Calculated change in volume per atom and distance to the site's neighbours of point defects in crystals that contain germanium

Given below: change in volume per atom and distance to the site's neighbours of 12 point defects in crystals that contain germanium. All values were calculated with rev-vdW-DF2, using CP2K 2026.2.

| crystal | crystal structure | defect | change in volume (%) | mean distance to neighbours (Å) |
|---|---|---|---|---|
| Sc4Ge3 | I-43d | 16.7% Sn | 3.22 | 2.9696 |
| Ge2TeS | Pm | 25% Sb | -2.20 | 2.9282 |
| GeSn4Se5S5 | P3m1 | 6.67% Cl | 0.74 | 2.8457 |
| CdGeAs2 | I-42d | Te-doped, cell of 32 atoms | 2.37 | 2.8243 |
| Ge3SnSe3S | Pm | 8.33% Sb | 0.22 | 2.7904 |
| SiGe2Sn | P3m1 | 12.5% Bi | 1.05 | 2.7706 |
| Si3Ge5Sn2 | C2 | Sb-doped, cell of 30 atoms | 3.50 | 2.7102 |
| ZnCu2GeTe4 | I-4 | Li-doped, cell of 40 atoms | -0.19 | 2.6740 |
| SiGe | Pmma | Sb-doped, cell of 32 atoms | 2.12 | 2.6494 |
| Si7Ge3 | R3m | Sn-doped, cell of 30 atoms | 1.67 | 2.5740 |
| Hf4Ni7Ge6 | Im-3m | 7.14% Pd | 1.04 | 2.5626 |
| Ge | diamond | Pd-doped, cell of 54 atoms | -0.06 | 2.4478 |

The change in volume per atom does not follow the distance to the site's neighbours in any clear way. Of all entries, Sb-doped Si3Ge5Sn2 has the largest change in volume per atom and Ge2TeS with 25% Sb the smallest: 3.50 % and -2.20 %. Of the crystals, 3 contain sulfur. Their mean change in volume per atom is -0.41 %, against 1.64 % for the others.